The table lists the band gaps of 10 crystals of space group P3m1, calculated with LDA in CP2K 2026.2. Structural relaxation was carried out earlier with a separate method, PBEsol. Unlike the other columns, the mean atomic mass was not calculated but taken from the formula.

```
crystal    band gap (eV)  mean atomic mass (u)
CdHg2S3            0.000                 101.6
GaIn2AsP2          0.000                  72.7
ZnCdSeS            0.950                  72.2
Si2GeSn            0.000                  61.9
AlGa2BAs4          0.000                  59.6
AlGa5PN5           0.000                  39.7
AlGa2BP4           0.639                  37.6
Sc2GaN3            2.268                  33.6
ScAl4InN6          1.720                  29.3
AlGa2BN4           2.954                  29.2
```

- The series AlGa2BN4 2.954 eV, AlGa2BP4 0.639 eV, AlGa2BAs4 0.000 eV replaces one element by the next one down its group. The band gap falls with each replacement.
- In most cases, the crystals with the larger band gap have the lower mean atomic mass.
- The tendency does not hold for ZnCdSeS and AlGa5PN5. Although ZnCdSeS has a larger band gap, 0.950 eV compared with 0.000 eV, its mean atomic mass of 72.2 u is higher than the 39.7 u of AlGa5PN5.
- Averaged over the 4 crystals that contain nitrogen, the band gap is 1.736 eV, against 0.265 eV for the rest.